## Films that contain arsenic: band gap and ionisation energy

For 8 films that contain arsenic, I calculated band gap and ionisation energy with LDA in GPAW, and the table collects them. For the structures themselves, a prior relaxation with PBEsol was used.

```
crystal           crystal structure                    film  band gap (eV)  ionisation energy (eV)
AlGa2As2N(100)                I-4m2                   3.7 Å            0.4                   4.946
Ga5Sb4As(010)                    Cm                   8.5 Å            0.6                   4.684
AlInSbAs(11-20)                P3m1                   6.5 Å            0.7                   5.163
AlGaInAs3(10-10)                  –  7 Å, As at the surface            0.9                   5.037
MgSiAs2(110)                  I-42d                  10.5 Å            0.9                   5.371
Al5As2P3(010)                  Imm2                   9.8 Å            0.9                   5.684
Al2GaAs3(11-20)                P3m1                   8.0 Å            1.1                   5.324
AlGaAsP(11-20)                    –   8 Å, P at the surface            1.1                   5.581
```

By and large, the band gap is larger for crystals whose ionisation energy is higher. Compare Al5As2P3(010) with Al2GaAs3(11-20): Al5As2P3(010) has the higher ionisation energy, 5.684 eV against 5.324 eV, while its band gap of 0.9 eV is smaller than the 1.1 eV of Al2GaAs3(11-20).